# Computed band gaps for crystals of space group P-4m2

For 8 crystals of space group P-4m2, the band gaps were calculated with PBE using PySCF 2.15.1, and the results are collected in the table below. Prior to these calculations, the crystal structures were relaxed with PBEsol. It should be kept in mind that the mean atomic mass follows from the formula and is therefore not an outcome of the calculations.

```
crystal    band gap (eV)  mean atomic mass (u)
Si6GeSn4C            0.0                 60.67
InBAs2               0.0                 68.87
AlBAs2               0.7                 46.91
GaInP2               1.0                 61.62
NaTiCuN2             1.1                 32.48
AlInP2               1.7                 50.94
ScNbO4               1.8                 33.64
NbGaO4               2.3                 37.77
```

In most cases, a higher mean atomic mass is accompanied by a smaller band gap. Compared with NaTiCuN2, NbGaO4 has the higher mean atomic mass (37.77 u against 32.48 u) and nevertheless the larger band gap (2.3 eV against 1.1 eV), contrary to the tendency. A similar mean atomic mass, 60.67 u for Si6GeSn4C and 61.62 u for GaInP2, does not imply a similar band gap: the values are 0.0 eV and 1.0 eV.